# Point defects in crystals that contain germanium, calculated maximum shift of a host atom and outward shift of the neighbours

The table lists the maximum shift of a host atom and outward shift of the neighbours of 12 point defects in crystals that contain germanium, calculated with LDA in Quantum ESPRESSO 7.5.

| crystal | crystal structure | defect | max. shift of a host atom (Å) | mean outward shift of neighbours (Å) |
|---|---|---|---|---|
| SiGeSnN4 | P2_1/m | Si-on-Ge antisite, cell of 28 atoms | 0.1 | −0.083 |
| Nb5Ge3 | I4/mcm | Ge vacancy (10-fold site), cell of 31 atoms | 0.1 | −0.034 |
| ZrGe5N8 | R-3m | Zr-on-Ge antisite (4-fold site), cell of 28 atoms | 0.2 | 0.124 |
| V3Ge | Pm-3n | Ge-on-V antisite, cell of 32 atoms | 0.1 | 0.044 |
| Si4Ge2SnC3 | R3m | Si vacancy (site 3 of 4), cell of 29 atoms | 0.5 | 0.383 |
| WMoSi3Ge | P4mm | Si-on-Ge antisite, cell of 24 atoms | 0.0 | −0.020 |
| Ga3InGeO8 | Cm | O vacancy (site 2 of 8), cell of 25 atoms | 0.2 | −0.067 |
| GeSn3O8 | Immm | O vacancy (site 2 of 3), cell of 23 atoms | 0.5 | −0.154 |
| Si2GeN4 | R3m | N vacancy (site 3 of 4), cell of 27 atoms | 0.1 | 0.040 |
| Na4SiGeO6 | Cm | O vacancy (site 3 of 8), cell of 23 atoms | 0.4 | −0.280 |
| GeO2 | P4_2/mnm | Ge vacancy, cell of 23 atoms | 0.1 | 0.067 |
| Si5GeN8 | Pm | Si vacancy (site 4 of 5), cell of 27 atoms | 0.8 | 0.426 |

No clear link between maximum shift of a host atom and outward shift of the neighbours appears here.